The maximum atomic spin moment, outward shift of the neighbours and maximum gap near the Fermi level of 6 point defects in crystals that contain chromium were calculated with PBEsol in the unnamed plane-wave code and are gathered in the table that follows.

```
crystal  crystal structure                                                                      defect  max. spin moment of an atom (μB)  mean outward shift of neighbours (Å)  max. gap near the Fermi level (eV)
Li2CrO4               Cmcm                                   O vacancy (2-fold site), cell of 27 atoms                             0.941                                   1.3                                1.94
Cr2O3                 R-3c                                                Cr vacancy, cell of 39 atoms                             2.171                                   0.1                                0.75
MnCr2O4             spinel                                   O vacancy (site 1 of 2), cell of 27 atoms                             3.826                                  -0.1                                0.66
CrAgS2                 R3m  S-on-Ag antisite, −2% biaxial strain in the (0001) plane, cell of 28 atoms                             2.494                                   0.1                                0.43
LiCr3O8               Pnnm                                   O vacancy (site 1 of 3), cell of 47 atoms                             2.074                                   0.1                                0.39
NaCrS2                R-3m                                                 S vacancy, cell of 27 atoms                             2.684                                   0.0                                0.37
```

No crystal here exceeds the O vacancy in MnCr2O4 in maximum atomic spin moment, and none falls below the O vacancy in Li2CrO4, whose value of 0.941 μB compares with 3.826 μB for the O vacancy in MnCr2O4. There is a broad tendency for the outward shift of the neighbours to move opposite to the maximum atomic spin moment, so that a larger maximum atomic spin moment mostly comes with a smaller outward shift of the neighbours.